Table of formation energy and mean nearest-neighbour distance for crystals that contain hafnium

Listed here are 16 crystals that contain hafnium together with their formation energy and mean nearest-neighbour distance, which were obtained from PBE calculations in Quantum ESPRESSO 7.5. No calculation is involved in the mean atomic mass, which follows from the composition given by the formula.

| crystal | structure | formation energy (eV/atom) | mean nearest-neighbour distance (Å) | mean atomic mass (u) |
|---|---|---|---|---|
| Hf4SeS7 | R3m | −1.5409 | 2.569 | 84.8 |
| HfNi2Si2 | I4/mmm | −0.7644 | 2.392 | 70.4 |
| ZrHf3N4 | R-3m | −1.7406 | 2.265 | 85.3 |
| Hf4NbC5 | R-3m | −0.9300 | 2.298 | 86.7 |
| ZrHf2TiO8 | Amm2 | −3.2994 | 2.007 | 52.0 |
| KYHf2O6 | P4/mmm | −3.1292 | 2.202 | 58.1 |
| HfTi2NbN4 | P2/m | −1.5436 | 2.166 | 52.9 |
| Hf2AlCu | P3m1 | −0.0325 | 2.753 | 111.9 |
| ZrHfTi2O8 | Pm | −3.2041 | 2.001 | 41.1 |
| ZrHf | WC type | −0.0011 | 3.165 | 134.9 |
| HfTiV2O8 | Pm | −2.7687 | 1.828 | 38.0 |
| Hf2TiMoSi4 | Pmmm | −0.3500 | 2.607 | 76.6 |
| Hf6BiSb | P-6m2 | −0.1003 | 3.093 | 175.2 |
| HfAlB4 | Pmmm | −0.4330 | 1.983 | 41.5 |
| HfCrF6 | Fm-3m | −3.2056 | 2.024 | 43.1 |
| HfMoP | P-62m | −0.9651 | 2.577 | 101.8 |

Across the table, the formation energy ranges from −3.2994 eV/atom for ZrHf2TiO8 to −0.0011 eV/atom for ZrHf. Crystals with a larger mean nearest-neighbour distance tend to have a higher formation energy as well. One deviation concerns ZrHf3N4 and HfAlB4, where the mean nearest-neighbour distance is larger for ZrHf3N4 (2.265 Å, compared with 1.983 Å for HfAlB4) but the formation energy of ZrHf3N4 (−1.7406 eV/atom) is lower than that of HfAlB4 (−0.4330 eV/atom). A mean formation energy of −3.1003 eV/atom is found for the 4 entries that contain oxygen, while the remaining entries give −0.9673 eV/atom. The crystals KYHf2O6 and HfTi2NbN4 have almost the same mean nearest-neighbour distance, 2.202 Å and 2.166 Å, but clearly different values of formation energy, −3.1292 eV/atom and −1.5436 eV/atom.